## Crystals that contain lead: formation energy and mean nearest-neighbour distance

Calculated formation energy and mean nearest-neighbour distance (method rev-vdW-DF2, code CP2K) are tabulated for 12 crystals that contain lead. Unlike the other columns, the mean atomic mass does not come from the calculations but from the formula.

<table>
<tr><th>crystal</th><th>structure</th><th>formation energy (eV/atom)</th><th>mean atomic mass (u)</th><th>mean nearest-neighbour distance (Å)</th></tr>
<tr><td>PbH3F</td><td>Pnma</td><td>-0.23</td><td>45.84</td><td>1.877</td></tr>
<tr><td>SiGe4PbN8</td><td>C2/m</td><td>0.08</td><td>45.56</td><td>1.964</td></tr>
<tr><td>Si3Ge2Pb3C4</td><td>P3m1</td><td>0.76</td><td>74.93</td><td>2.154</td></tr>
<tr><td>Si3Ge5Pb2</td><td>I-4m2</td><td>0.20</td><td>86.18</td><td>2.528</td></tr>
<tr><td>Ge7Pb3</td><td>R3m</td><td>0.20</td><td>113.00</td><td>2.620</td></tr>
<tr><td>SnPbAs2</td><td>R3m</td><td>0.07</td><td>118.94</td><td>2.706</td></tr>
<tr><td>Ag2PbAsI</td><td>P3m1</td><td>-0.17</td><td>124.95</td><td>2.792</td></tr>
<tr><td>Li7Pb2</td><td>Cmmm</td><td>-0.30</td><td>51.44</td><td>2.841</td></tr>
<tr><td>ZnPb2Te3</td><td>I-4m2</td><td>-0.20</td><td>143.76</td><td>2.940</td></tr>
<tr><td>Pb2TeSe</td><td>Pmc2_1</td><td>-0.48</td><td>155.24</td><td>3.069</td></tr>
<tr><td>Cs2SnPbBr2Cl4</td><td>I4/mmm</td><td>-1.61</td><td>89.33</td><td>3.078</td></tr>
<tr><td>LaPb3Te4</td><td>Pm-3m</td><td>-0.68</td><td>158.86</td><td>3.297</td></tr>
</table>

A larger mean nearest-neighbour distance mostly goes with a lower formation energy. Ge7Pb3 has a larger mean nearest-neighbour distance than PbH3F, 2.620 Å against 1.877 Å, but a higher formation energy, 0.20 eV/atom against -0.23 eV/atom. This runs against the trend. Si3Ge2Pb3C4 marks the upper end of the formation energy range with 0.76 eV/atom, and Cs2SnPbBr2Cl4 the lower end with -1.61 eV/atom.